# Crystals that contain selenium: density, formation energy and volume per atom

Listed below are the density, formation energy and volume per atom of 9 crystals that contain selenium, as calculated in GPAW with PBEsol. It should be kept in mind that the mean atomic mass follows from the formula and is therefore not an outcome of the calculations.

```
crystal,structure,density (g/cm³),formation energy (eV/atom),volume per atom (Å³),mean atomic mass (u)
MgSn2SeS2,I4/mmm,4.91,-0.7188,22.8,67
ZrSeSN2,I-4m2,4.91,-0.1684,15.6,46
Zn2CdSe3,I-4m2,5.50,-0.6229,24.1,80
VBiSe4,Cmcm,5.62,-0.2818,28.3,96
CdAg2GeSe4,P1,5.78,-0.2522,25.7,90
YInTeSe,R3m,5.79,-1.1154,29.4,103
LiLaW2Se8,I-4,6.02,-0.5285,26.3,95
Ni2TeSe,P-4m2,6.75,-0.1279,19.9,81
Tl2PbSe3,C2/m,8.77,-0.3332,26.9,142
```

In most cases, a higher mean atomic mass is accompanied by a higher density. Compared with Ni2TeSe, VBiSe4 has the higher mean atomic mass (96 u against 81 u) and nevertheless the lower density (5.62 g/cm³ against 6.75 g/cm³), contrary to the tendency. The lower density of VBiSe4 compared with Ni2TeSe follows entirely from the space its atoms occupy. The volume per atom of VBiSe4 is 28.3 Å³, whereas that of Ni2TeSe is 19.9 Å³, and this difference outweighs the heavier atoms of VBiSe4, since density equals mean atomic mass divided by volume per atom.